## Table: density of states near the Fermi level, lattice parameter a and density for crystals of the Cu3Au type

Below are 10 crystals of the Cu3Au type with their density of states near the Fermi level, lattice parameter a and density. The values were calculated with SCAN, using GPAW 26.7.0. The mean atomic mass in the table is not a calculated result. It follows from the formula.

| crystal | DOS within 0.2 eV of the Fermi level (states/eV per atom) | mean atomic mass (u) | a (Å) | density (g/cm³) |
|---|---|---|---|---|
| LaPb3 | 0.622 | 190.13 | 4.918 | 10.616 |
| YAl3 | 0.292 | 42.46 | 4.241 | 3.698 |
| ScGa3 | 0.411 | 63.53 | 4.071 | 6.255 |
| HfAl3 | 0.422 | 64.86 | 4.051 | 6.479 |
| LiAu3 | 0.310 | 149.46 | 4.009 | 15.408 |
| LiAl3 | 0.301 | 21.97 | 3.999 | 2.283 |
| LiGa3 | 0.303 | 54.03 | 3.996 | 5.626 |
| ScPd3 | 0.602 | 91.05 | 3.966 | 9.696 |
| HfRh3 | 0.753 | 121.81 | 3.905 | 13.585 |
| VPd3 | 0.772 | 92.55 | 3.870 | 10.608 |

Of the crystals in the table, VPd3 has the highest density of states near the Fermi level, 0.772 states/eV per atom, and YAl3 the lowest density of states near the Fermi level, 0.292 states/eV per atom. There is a tendency for the density of states near the Fermi level to be higher in crystals whose mean atomic mass is higher. LiAu3 and ScPd3 go against this. The mean atomic mass of LiAu3 is higher (149.46 u against 91.05 u), but its density of states near the Fermi level is lower (0.310 states/eV per atom against 0.602 states/eV per atom). The 3 crystals that contain lithium have a mean density of states near the Fermi level of 0.305 states/eV per atom. For the others the mean is 0.553 states/eV per atom.